Electron affinity, ionisation energy and minimum direct gap computed for a set of films with (010) faces

Below are the calculated electron affinity, ionisation energy and minimum direct gap of 14 films with (010) faces. The calculations used PBE+D3(BJ) as implemented in CP2K 2026.2. Structural relaxation was carried out in advance with PBE, and the values were calculated for those structures.

| crystal | crystal structure | film | electron affinity (eV) | ionisation energy (eV) | minimum direct gap (eV) |
|---|---|---|---|---|---|
| MgSiN2(010) | Pna2_1 | 13.0 Å | 2.6 | 5.610 | 3.24 |
| Mg3Zn2O5(010) | Immm | 8.6 Å | 2.8 | 5.192 | 2.37 |
| AlGa2InP4(010) | Cm | 4.0 Å | 3.7 | 5.715 | 2.15 |
| Ga3AlAs4(010) | Cm | 4.1 Å | 3.7 | 5.601 | 1.88 |
| Al2Ga2InAs5(010) | Cm | 4.1 Å | 3.6 | 5.354 | 1.79 |
| Mg2ZnO3(010) | C2/m | 13.6 Å | 3.7 | 5.278 | 1.54 |
| SiO2(010) | Cc | 13.2 Å | 5.1 | 6.554 | 1.49 |
| Al3Ga2Sb5(010) | Cm | 4.4 Å | 3.8 | 5.105 | 1.43 |
| GaIn2AsP2(010) | Imm2 | 4.2 Å | 3.9 | 5.059 | 1.17 |
| Al3SbAsP(010) | Imm2 | 8.2 Å | 4.3 | 5.032 | 1.16 |
| Ga2In3As5(010) | Cm | 6.4 Å | 4.3 | 4.837 | 0.84 |
| CdHg4TeSe4(010) | Imm2 | 9.0 Å | 4.6 | 5.251 | 0.60 |
| Mg3ZnO4(010) | C2/m | 4.5 Å | 3.7 | 4.212 | 0.49 |
| Ga4InSb2As3(010) | Imm2 | 8.5 Å | 4.1 | 4.499 | 0.36 |

The largest minimum direct gap in the table belongs to MgSiN2(010) (3.24 eV), the smallest to Ga4InSb2As3(010) (0.36 eV). As a rule, though not without exceptions, the minimum direct gap is larger for crystals whose ionisation energy is higher. The tendency does not hold for SiO2(010) and Mg3Zn2O5(010). Although the ionisation energy of SiO2(010) is higher (6.554 eV compared with 5.192 eV), its minimum direct gap of 1.49 eV is smaller than the 2.37 eV of Mg3Zn2O5(010). Although the ionisation energy of MgSiN2(010) (5.610 eV) is close to that of Ga3AlAs4(010) (5.601 eV), the two differ noticeably in minimum direct gap, with 3.24 eV against 1.88 eV.